Density of states near the Fermi level, maximum shift of a host atom and outward shift of the neighbours across point defects in crystals that contain germanium

I ran GFN1-xTB calculations in tblite for 11 point defects in crystals that contain germanium. The table gives their density of states near the Fermi level, maximum shift of a host atom and outward shift of the neighbours.

<table>
<tr><th>crystal</th><th>crystal structure</th><th>defect</th><th>DOS within 0.4 eV of the Fermi level (states/eV per atom)</th><th>max. shift of a host atom (Å)</th><th>mean outward shift of neighbours (Å)</th></tr>
<tr><td>Si4Ge4SnC</td><td>Cm</td><td>Si vacancy (site 4 of 4), cell of 29 atoms</td><td>0.34</td><td>1.93</td><td>-0.568</td></tr>
<tr><td>Ge3C</td><td>P3m1</td><td>C vacancy, cell of 35 atoms</td><td>0.22</td><td>1.79</td><td>-0.290</td></tr>
<tr><td>Si3Ge5C4</td><td>Pm</td><td>C vacancy (site 4 of 4), cell of 23 atoms</td><td>0.19</td><td>1.22</td><td>-0.236</td></tr>
<tr><td>Si5Ge5SnC</td><td>Pm</td><td>C-on-Ge antisite (site 1 of 5), cell of 24 atoms</td><td>0.29</td><td>0.58</td><td>-0.260</td></tr>
<tr><td>Si2Ge3C3</td><td>P3m1</td><td>Ge vacancy (site 2 of 3), cell of 31 atoms</td><td>0.17</td><td>0.49</td><td>-0.402</td></tr>
<tr><td>Si5Ge3SnC3</td><td>Cm</td><td>Si vacancy (site 1 of 5), cell of 23 atoms</td><td>0.28</td><td>0.43</td><td>0.247</td></tr>
<tr><td>Si3Ge3SnC</td><td>P3m1</td><td>Ge-on-Sn antisite, cell of 32 atoms</td><td>0.25</td><td>0.25</td><td>-0.247</td></tr>
<tr><td>Si3Ge4C</td><td>P3m1</td><td>Si vacancy (site 1 of 3), cell of 31 atoms</td><td>0.21</td><td>0.21</td><td>-0.043</td></tr>
<tr><td>Si3Ge6Sn</td><td>R3m</td><td>Sn-on-Ge antisite (site 6 of 6), cell of 30 atoms</td><td>0.10</td><td>0.19</td><td>0.148</td></tr>
<tr><td>Ge</td><td>I4_1/amd</td><td>Ge vacancy, +0.5% biaxial strain in the (001) plane, cell of 31 atoms</td><td>0.29</td><td>0.13</td><td>-0.128</td></tr>
<tr><td>Si6Ge5C</td><td>P3m1</td><td>Ge-on-Si antisite (site 2 of 6), cell of 36 atoms</td><td>0.10</td><td>0.04</td><td>0.028</td></tr>
</table>

Maximum shift of a host atom and outward shift of the neighbours mostly move in opposite directions. Where the maximum shift of a host atom is larger, the outward shift of the neighbours is usually smaller. The Si vacancy in Si5Ge3SnC3 is one case that doesn't fit. Its maximum shift of a host atom of 0.43 Å is larger than the 0.13 Å of the Ge vacancy in Ge. Its outward shift of the neighbours of 0.247 Å is larger than the -0.128 Å of the Ge vacancy in Ge. The outward shift of the neighbours of the Si vacancy in Si5Ge3SnC3 is the largest here, 0.247 Å. The outward shift of the neighbours of the Si vacancy in Si4Ge4SnC is the smallest, -0.568 Å.